We calculate the surface energy and mean nearest-neighbour distance of 9 films with (11-20) faces with CHGNet 0.3.0 in the chgnet package and collect the values in the table below.

```
crystal            crystal structure   film  surface energy (J/m²)  mean nearest-neighbour distance (Å)
Zn2CdTe3(11-20)                 P3m1  4.5 Å                  0.066                                2.622
AlGa2As3(11-20)                 P3m1  6.0 Å                  0.337                                2.447
Al2CO(11-20)                   P-6m2  3.4 Å                  0.956                                1.925
Cd2Hg2SeS3(11-20)               P3m1  6.4 Å                  0.119                                2.534
Al2InSb3(11-20)                 P3m1  9.0 Å                  0.252                                2.669
SnPbTeSe(11-20)                  R3m  8.8 Å                  0.122                                2.848
Al2O3(11-20)                     R-3  4.8 Å                  1.120                                1.751
Zn(11-20)                        hcp  9.2 Å                  0.439                                2.612
La2ZnNiO6(11-20)                 R-3  8.2 Å                  0.663                                1.995
```

A higher surface energy tends to go with a smaller mean nearest-neighbour distance. Al2InSb3(11-20) and Cd2Hg2SeS3(11-20) go against this tendency: Al2InSb3(11-20) has the higher surface energy (0.252 J/m² against 0.119 J/m²), yet its mean nearest-neighbour distance is larger (2.669 Å against 2.534 Å).